Computed outward shift of the neighbours and maximum shift of a host atom for point defects in crystals that contain antimony

The table below lists the outward shift of the neighbours and maximum shift of a host atom of 13 point defects in crystals that contain antimony. All values were calculated with PET-MAD-S 1.6 in UPET.

| crystal | crystal structure | defect | mean outward shift of neighbours (Å) | max. shift of a host atom (Å) |
|---|---|---|---|---|
| MgAgSb | I-4m2 | Ag-on-Mg antisite, +1.2% biaxial strain in the (001) plane, cell of 24 atoms | 0.003 | 0.03 |
| YSb | rock salt | Y vacancy, cell of 31 atoms | -0.030 | 0.04 |
| Ga2In2SbAs3 | R3m | As-on-In antisite (next to 3 As and 1 Sb), cell of 32 atoms | -0.028 | 0.06 |
| BiSb7 | R3m | Bi-on-Sb antisite (site 3 of 3), cell of 32 atoms | 0.038 | 0.07 |
| Zr6ZnSb2 | P-62m | Zr vacancy (11-fold site), cell of 26 atoms | -0.023 | 0.11 |
| Ga4In3Sb6As | Cm | As-on-Ga antisite (site 1 of 4), cell of 28 atoms | 0.074 | 0.12 |
| BaCaAu2Sb2 | P-3m1 | Au vacancy, cell of 23 atoms | -0.125 | 0.13 |
| Ga4In2Sb3As3 | P3m1 | As-on-Sb antisite (site 2 of 3), cell of 36 atoms | -0.133 | 0.15 |
| Al3In3Sb2AsP3 | Pmm2 | In-on-Al antisite (next to 3 P and 1 Sb), cell of 48 atoms | 0.151 | 0.17 |
| AlGaInSb3 | P3m1 | Ga vacancy, cell of 23 atoms | -0.221 | 0.28 |
| Al5Ga3Sb8 | Cm | Al vacancy (site 3 of 4), cell of 31 atoms | -0.227 | 0.29 |
| Ga3SbAsP | P3m1 | Ga vacancy (next to 1 As and 3 Sb), cell of 23 atoms | -0.284 | 0.31 |
| Sb3As | R-3m | As vacancy, +1.5% biaxial strain in the (0001) plane, cell of 31 atoms | -0.320 | 0.32 |

In most cases, a larger maximum shift of a host atom was accompanied by a smaller outward shift of the neighbours. An exception to this tendency was the In-on-Al antisite in Al3In3Sb2AsP3: its maximum shift of a host atom was larger than that of the Y vacancy in YSb (0.17 Å against 0.04 Å), yet its outward shift of the neighbours was larger (0.151 Å against -0.030 Å). The tendency was also broken by the As-on-Ga antisite in Ga4In3Sb6As, whose maximum shift of a host atom of 0.12 Å was larger than the 0.06 Å of the As-on-In antisite in Ga2In2SbAs3, even though its outward shift of the neighbours was larger, at 0.074 Å compared with -0.028 Å for the As-on-In antisite in Ga2In2SbAs3. The outward shift of the neighbours ranged from -0.320 Å for the As vacancy in Sb3As to 0.151 Å for the In-on-Al antisite in Al3In3Sb2AsP3.